# Comparing point defects in crystals that contain zinc by gap between filled and empty levels, maximum shift of a host atom and outward shift of the neighbours

Here we look at 19 point defects in crystals that contain zinc. For each one, the table gives the gap between filled and empty levels, maximum shift of a host atom and outward shift of the neighbours as calculated with PBEsol using VASP.

```
crystal      crystal structure                                                               defect  gap between filled and empty levels (eV)  max. shift of a host atom (Å)  mean outward shift of neighbours (Å)
MgZn2Cd3O6                P3m1                                  Cd-on-Mg antisite, cell of 48 atoms                                     0.000                          0.189                                   0.2
ZnS                zinc blende                                   Zn-on-S antisite, cell of 32 atoms                                     0.000                          0.121                                   0.1
ZnCdSeS                 Pmc2_1                                   Se-on-S antisite, cell of 32 atoms                                     0.952                          0.099                                   0.1
MgZn3SeS3                  R3m           Mg-on-Zn antisite (next to 3 S and 1 Se), cell of 32 atoms                                     1.697                          0.094                                   0.1
Mg2ZnO3                  P-3m1                                  Zn-on-Mg antisite, cell of 24 atoms                                     2.581                          0.028                                   0.0
Mg5ZnO6                   P31m                            O vacancy (site 2 of 3), cell of 35 atoms                                     1.832                          0.031                                   0.0
MgZnCd3Te5                  Cm                    Mg-on-Cd antisite (site 2 of 3), cell of 30 atoms                                     1.109                          0.029                                   0.0
Mg3ZnO4                  Pm-3m                                  Mg-on-Zn antisite, cell of 32 atoms                                     2.583                          0.025                                   0.0
Zn3Cd3Se5S                P3m1                     S-on-Se antisite (site 2 of 5), cell of 36 atoms                                     0.606                          0.096                                  -0.1
ZnAl2O4                 spinel                                          O vacancy, cell of 27 atoms                                     2.508                          0.458                                  -0.1
MgZn2O3                   Pmm2                            O vacancy (site 2 of 4), cell of 23 atoms                                     1.451                          0.282                                  -0.1
ZnCdTe2                   P3m1                                         Zn vacancy, cell of 35 atoms                                     0.000                          0.352                                  -0.1
MgZn2S3                    R3m                  S vacancy (next to 1 Mg and 3 Zn), cell of 23 atoms                                     1.290                          0.584                                  -0.1
ZnCd3S4                   P3m1                           Cd vacancy (site 2 of 3), cell of 31 atoms                                     0.000                          0.204                                  -0.2
Mg2Zn3S5                   R3m                            S vacancy (site 2 of 5), cell of 29 atoms                                     1.819                          0.266                                  -0.3
Zn2Cd2SeS3                P3m1                  Cd vacancy (next to 1 S and 3 Se), cell of 31 atoms                                     0.000                          0.348                                  -0.3
ZnSiAs2                  I-42d  Si vacancy, −1% biaxial strain in the (001) plane, cell of 31 atoms                                     0.000                          0.307                                  -0.3
Mg3ZnTe2S2                Cmm2                                         Te vacancy, cell of 31 atoms                                     1.494                          0.785                                  -0.3
Mg3Zn2CdSe6               P3m1                           Se vacancy (site 2 of 6), cell of 35 atoms                                     1.288                          0.624                                  -0.4
```

Next, compare maximum shift of a host atom and outward shift of the neighbours. In this table, a larger maximum shift of a host atom usually goes along with a smaller outward shift of the neighbours. Looking closely, the Cd-on-Mg antisite in MgZn2Cd3O6 and the Zn-on-Mg antisite in Mg2ZnO3 do not fit the pattern. The maximum shift of a host atom is 0.189 Å for the Cd-on-Mg antisite in MgZn2Cd3O6 and 0.028 Å for the Zn-on-Mg antisite in Mg2ZnO3, while the outward shift of the neighbours is 0.2 Å for the Cd-on-Mg antisite in MgZn2Cd3O6 and 0.0 Å for the Zn-on-Mg antisite in Mg2ZnO3, so the outward shift of the neighbours of the Cd-on-Mg antisite in MgZn2Cd3O6 is larger.

Likewise, comparing the S vacancy in MgZn2S3 and the S vacancy in Mg2Zn3S5 shows that the tendency does not always hold. The maximum shift of a host atom is larger for the S vacancy in MgZn2S3 (0.584 Å) than for the S vacancy in Mg2Zn3S5 (0.266 Å), but the outward shift of the neighbours is larger for the S vacancy in MgZn2S3 (-0.1 Å) than for the S vacancy in Mg2Zn3S5 (-0.3 Å). Among these crystals, the Te vacancy in Mg3ZnTe2S2 has the largest maximum shift of a host atom (0.785 Å). The smallest value, 0.025 Å, is found for the Mg-on-Zn antisite in Mg3ZnO4.